Below are the formation energy, lattice parameter c and shear modulus for 12 crystals with the wurtzite structure. All values are my own calculations, done with MACE-MPA-0+D3(BJ) in MACE.

```
crystal,formation energy (eV/atom),c (Å),shear modulus (GPa)
ZnO,-1.575,5.282,39.0
AlN,-1.553,4.964,108.0
CdO,-1.148,5.713,15.6
ZnS,-0.865,6.236,30.4
ZnSe,-0.687,6.574,26.1
AgI,-0.417,7.598,4.2
ZnTe,-0.382,7.078,19.6
InAs,-0.191,7.108,22.0
InP,-0.174,6.854,27.9
GaSb,-0.117,7.057,27.0
InN,-0.049,5.741,51.3
InSb,-0.044,7.519,17.6
```

AlN has the highest shear modulus in the table, 108.0 GPa, and AgI has the lowest shear modulus, 4.2 GPa. Sorting by lattice parameter c roughly reverses the order by shear modulus, since larger lattice parameters c tend to come with lower shear moduli. An exception is GaSb: its lattice parameter c is larger than that of CdO (7.057 Å against 5.713 Å), yet its shear modulus is higher (27.0 GPa against 15.6 GPa). In the series ZnO 39.0 GPa, ZnS 30.4 GPa, ZnSe 26.1 GPa, ZnTe 19.6 GPa, where one element is replaced by the next one down its group, the shear modulus decreases each time.